**Summary of density and volume per atom in crystals that contain selenium**

r2SCAN+D3(BJ)-ATM calculations in the unnamed plane-wave code give the density and volume per atom shown below for 9 crystals that contain selenium. Only the mean atomic mass is not a calculated quantity, as it is set by the formula.

```
crystal	structure	density (g/cm³)	volume per atom (Å³)	mean atomic mass (u)
Zn4SeS3	P3m1	4.51	20.11	55
MgCdSeS	P3m1	4.05	25.40	62
MgZn3Se4	Cm	4.77	23.33	67
ZrSe2	CdI2 type	5.35	25.77	83
Rb2Se	antifluorite	3.25	42.55	83
LaAgSeO	P3m1	6.07	23.38	85
GaAuSe2	I-42d	7.27	24.25	106
Ta2Se5	C2/c	7.44	24.13	108
CdHgTeSe	Pmm2	6.79	31.77	130
```

Broadly, a crystal with a higher density also has a higher mean atomic mass. Compared with Rb2Se, Zn4SeS3 has a higher density (4.51 g/cm³, 3.25 g/cm³) and still a lower mean atomic mass (55 u, 83 u). Despite heavier atoms, Rb2Se is less dense than Zn4SeS3, since its volume per atom is 42.55 Å³ compared with 20.11 Å³ for Zn4SeS3. The density spans from 3.25 g/cm³ for Rb2Se to 7.44 g/cm³ for Ta2Se5.